Comparison of single layers by calculated band gap and energy above the bulk

Calculations with LDA in GPAW were carried out for 10 single layers. The resulting band gap and energy above the bulk are summarized in the table.

```
crystal,band gap (eV),energy above the bulk (J/m²)
ZnIn2S4,0.00,0.45
MoPBr,0.29,0.74
BAs,0.72,0.17
B3P2N,0.76,0.21
ScAlSe3,1.06,0.27
SiC,2.52,0.29
HC,3.38,0.15
MgSi2GeO6,3.66,0.24
BN,4.62,0.16
HfO2,4.89,0.11
```

Crystals with a larger band gap tend to have a lower energy above the bulk. An exception to this tendency is provided by SiC and BAs: SiC has the larger band gap of the two (2.52 eV against 0.72 eV), yet its energy above the bulk (0.29 J/m²) is higher than that of BAs (0.17 J/m²). The energy above the bulk is highest for MoPBr (0.74 J/m²) and lowest for HfO2 (0.11 J/m²).